Work function and surface energy for a set of films that contain phosphorus

Calculations with PBE in GPAW with local orbitals gave the work function and surface energy of the 7 films that contain phosphorus in this table.

```
crystal	crystal structure	film	work function (eV)	surface energy (J/m²)
BP(11-20)	R-3m	4.8 Å	5.2	2.036
CoReP(010)	Pnma	7.6 Å	5.0	2.384
Ir2P(111)	antifluorite	12.9 Å	5.0	1.954
VP(10-10)	NiAs type	10.9 Å	4.8	1.603
InP(001)	rock salt	13.8 Å	4.6	0.391
TaPO(010)	P2_1/c	8.5 Å	4.6	1.253
ScP(001)	rock salt	15.9 Å	4.4	0.757
```

Of these, BP(11-20) has the largest work function (5.2 eV) and ScP(001) the smallest work function (4.4 eV). Where the work function is larger, the surface energy tends to be higher as well. BP(11-20) and CoReP(010) go against it. Although the work function of BP(11-20) (5.2 eV) is larger than that of CoReP(010) (5.0 eV), its surface energy (2.036 J/m²) is lower than the 2.384 J/m² of CoReP(010).